## Results for films that contain zirconium: work function and density of states near the Fermi level

This table holds calculated values of work function and density of states near the Fermi level for 10 films that contain zirconium. The calculations used PBEsol and were run in Quantum ESPRESSO. The crystal structures had been relaxed with PBE before these calculations.

| crystal | crystal structure | film | work function (eV) | DOS within 0.2 eV of the Fermi level (states/eV per atom) |
|---|---|---|---|---|
| ZrHfC2(001) | – | 9 Å, Zr at the surface | 3.911 | 0.165 |
| ZrTiC2(010) | Pmmn | 6.8 Å | 4.164 | 0.187 |
| Zr2HfN3(001) | I4/mmm | 20.6 Å | 2.260 | 0.342 |
| Zr2TiN3(001) | I4/mmm | 13.5 Å | 2.304 | 0.364 |
| ZrN(110) | rock salt | 11.4 Å | 2.888 | 0.416 |
| ZrTiN2(100) | Pmmn | 9.3 Å | 3.583 | 0.455 |
| ZrSi(010) | Pnma | 7.6 Å | 3.626 | 0.472 |
| ZrTi4N5(001) | I4/m | 8.7 Å | 2.764 | 0.474 |
| ZrTe(11-20) | WC type | 11.4 Å | 3.721 | 0.598 |
| ZrNiSi2(100) | Pmn2_1 | 5.8 Å | 4.210 | 0.650 |

Sorting the crystals by work function gives no recognizable pattern in the density of states near the Fermi level.